Using PBEsol as implemented in the unnamed plane-wave code, the maximum atomic spin moment and work function were computed for 10 films with (010) faces. The table summarizes these values.

| crystal | crystal structure | film | max. spin moment of an atom (μB) | work function (eV) |
|---|---|---|---|---|
| GdYGe2(010) | Amm2 | 4.3 Å | 7.05 | 3.746 |
| Ti3CrN4(010) | C2/m | 7.4 Å | 1.47 | 3.587 |
| FeCo(010) | Imma | 4.0 Å | 2.73 | 4.853 |
| CuWO4(010) | P2/c | 11.0 Å | 0.64 | 7.445 |
| Fe3Co5Ni5Ru2(010) | – | 9 Å, Ru at the surface | 2.60 | 5.052 |
| Fe5Ni(010) | Cmmm | 3.9 Å | 2.70 | 4.975 |
| Hf2V2SO7(010) | – | 13 Å, S at the surface | 0.99 | 5.432 |
| Ti2Ru2SeO7(010) | – | 13 Å, Se at the surface | 0.38 | 5.021 |
| Sr3Fe2O5(010) | Immm | 7.6 Å | 2.83 | 2.379 |
| Fe2Co(010) | Fmmm | 6.0 Å | 2.68 | 5.015 |

In this set, CuWO4(010) stands at the top in work function, with 7.445 eV, and Sr3Fe2O5(010) at the bottom, with 2.379 eV. The work function and the maximum atomic spin moment tend to move in opposite directions: most crystals with a larger work function have a smaller maximum atomic spin moment.

Not every pair follows this rule. With 4.975 eV against 3.587 eV, Fe5Ni(010) has a larger work function than Ti3CrN4(010), but its maximum atomic spin moment is larger: 2.70 μB compared with 1.47 μB. The same kind of departure appears when Hf2V2SO7(010) is compared with Ti2Ru2SeO7(010). At 5.432 eV, the work function of Hf2V2SO7(010) is larger than that of Ti2Ru2SeO7(010), which is 5.021 eV, but the maximum atomic spin moment of Hf2V2SO7(010), at 0.99 μB, is larger than the value of 0.38 μB for Ti2Ru2SeO7(010).